# Results for crystals that contain hafnium: effective hole mass and band gap

Below are calculated values of effective hole mass and band gap for 7 crystals that contain hafnium. All calculations used LDA in SIESTA 5.4.2. The geometries used here come from an earlier relaxation with PBE+D3(BJ).

```
crystal   structure  hole mass (mₑ)  band gap (eV)
ZrHfSeS3       P3m1             0.3          0.380
Hf2SeS3          Cm             0.4          0.545
ZrHfSeS3         Cm             0.5          0.474
HfSnSe3S       P3m1             0.6          0.410
Hf4SeS7        P3m1             0.6          0.579
ZrHf4S10       C2/m             0.6          0.636
ZrHfSnS6       P3m1             0.7          0.615
```

Of all entries, ZrHfSnS6 has the largest effective hole mass (0.7 mₑ). The smallest belongs to ZrHfSeS3 (P3m1) (0.3 mₑ). The band gap and the effective hole mass tend to rise together. Where the band gap is larger, the effective hole mass is mostly larger. Hf2SeS3 departs from the tendency relative to HfSnSe3S: a larger band gap (0.545 eV against 0.410 eV) with a smaller effective hole mass (0.4 mₑ against 0.6 mₑ).